## Crystals of space group Pmm2 that contain sulfur and their computed effective electron mass, formation energy and band gap

This table covers 9 crystals of space group Pmm2 that contain sulfur. The columns give effective electron mass, formation energy and band gap, calculated with r2SCAN using GPAW.

```
crystal	electron mass (mₑ)	formation energy (eV/atom)	band gap (eV)
Mg3ZnSeS3	0.25	-1.434	3.3
Rb2Li2SeS	0.32	-1.390	3.1
Mg2Zn2SeS3	0.22	-1.273	2.8
ScCuSeS	1.03	-1.264	1.4
Mg2Cd2Te2SeS	0.18	-0.963	1.6
AlCuSeS	0.22	-0.852	1.5
MgCdHg2S4	0.14	-0.746	1.1
Zn2Cd2TeSe2S	0.12	-0.734	1.1
Cd4TeSe2S	0.10	-0.710	0.8
```

Crystals with a larger effective electron mass mostly have a lower formation energy. ScCuSeS and Mg3ZnSeS3 go against the tendency. The effective electron mass is larger for ScCuSeS, at 1.03 mₑ against 0.25 mₑ. Its formation energy is still higher, at −1.264 eV/atom against −1.434 eV/atom.